Here you will find calculated values of the maximum gap near the Fermi level, change in volume per atom and distance to the site's neighbours for 10 point defects in crystals that contain arsenic. The calculations were done with PBE in GPAW.

| crystal | crystal structure | defect | max. gap near the Fermi level (eV) | change in volume (%) | mean distance to neighbours (Å) |
|---|---|---|---|---|---|
| GaAs | wurtzite | Al-doped, cell of 48 atoms | 0.214 | -0.07 | 2.48 |
| FeAs2 | Pnnm | 6.25% P | 0.250 | -1.05 | 2.34 |
| AlGaSbAs | R3m | Ge-doped, +2% biaxial strain in the (0001) plane, cell of 28 atoms | 0.310 | 0.56 | 2.53 |
| Al2Ga3As5 | R3m | Sn-doped, cell of 30 atoms | 0.327 | 2.73 | 2.69 |
| GaBAs2 | P-4m2 | 10% Si | 0.361 | -0.19 | 2.38 |
| Al3Ga2InAs6 | Cm | C-doped, cell of 24 atoms | 0.464 | -4.94 | 2.12 |
| Ga3AlAs4 | Pm | 16.7% Zn | 0.472 | -0.58 | 2.46 |
| Al2B3As5 | C2 | 11.1% Ge | 0.855 | 3.32 | 2.45 |
| Al4AsP3 | P-4m2 | Ge-doped, +1.5% biaxial strain in the (001) plane, cell of 32 atoms | 1.136 | 1.26 | 2.50 |
| AlAs | zinc blende | Se-doped, cell of 32 atoms | 1.353 | -0.01 | 2.59 |

Looking at the distance to the site's neighbours and the change in volume per atom side by side, the two tend to rise together. Not every pair follows the trend. Se-doped AlAs, whose distance to the site's neighbours is larger than that of Al2B3As5 with 11.1% Ge (2.59 Å versus 2.45 Å), has a change in volume per atom of -0.01 %, which is smaller than the 3.32 % found for Al2B3As5 with 11.1% Ge. With a distance to the site's neighbours of 2.46 Å for Ga3AlAs4 with 16.7% Zn and 2.45 Å for Al2B3As5 with 11.1% Ge, the two are close in this respect. Their change in volume per atom, however, differs clearly, at -0.58 % against 3.32 %. Of all crystals in the table, Sn-doped Al2Ga3As5 has the largest distance to the site's neighbours (2.69 Å) and C-doped Al3Ga2InAs6 the smallest (2.12 Å).